This report covers 14 crystals of four elements. Their band gap and mean nearest-neighbour distance were obtained from WC calculations carried out with Quantum ESPRESSO 7.5. The mean atomic mass in the table is not a result of the calculations but follows directly from the formula.

| crystal | mean atomic mass (u) | band gap (eV) | mean nearest-neighbour distance (Å) |
|---|---|---|---|
| Ba2TiTaO6 (Fm-3m) | 59.95 | 0.0 | 2.19 |
| MgCd3Cu2O6 (P31m) | 48.72 | 0.0 | 2.01 |
| GeBiSbS4 (I-4m2) | 75.94 | 0.0 | 2.70 |
| GeBiSbSe4 (I-4m2) | 102.75 | 0.0 | 2.81 |
| Cd2HgTe2S (Imm2) | 118.78 | 0.0 | 2.69 |
| Sr2SnPbO6 (I4/m) | 59.71 | 0.9 | 2.18 |
| NaLiB2C2 (P-3m1) | 12.60 | 1.0 | 1.90 |
| BaSrTi2O6 (Fm-3m) | 41.67 | 1.8 | 2.13 |
| Ba2NaReO6 (Fm-3m) | 57.99 | 2.0 | 2.12 |
| CsTlSnCl6 (F-43m) | 74.30 | 2.4 | 2.70 |
| Ba2ZrTiO6 (Fm-3m) | 50.97 | 2.4 | 2.17 |
| Sr2ZrTiO6 (Fm-3m) | 41.03 | 2.5 | 2.14 |
| TiGeN2O (Cc) | 32.90 | 2.6 | 1.81 |
| Ba2ZrHfO6 (Fm-3m) | 64.04 | 3.3 | 2.25 |

Sorted from the largest mean nearest-neighbour distance to the smallest mean nearest-neighbour distance, the list starts with GeBiSbSe4 at 2.81 Å and ends with TiGeN2O at 1.81 Å. If you compare two crystals from the table, the one with the higher mean atomic mass usually also has the larger mean nearest-neighbour distance. An example that breaks the trend is MgCd3Cu2O6, which has a higher mean atomic mass than Sr2ZrTiO6 (48.72 u and 41.03 u) but a mean nearest-neighbour distance that is smaller (2.01 Å and 2.14 Å).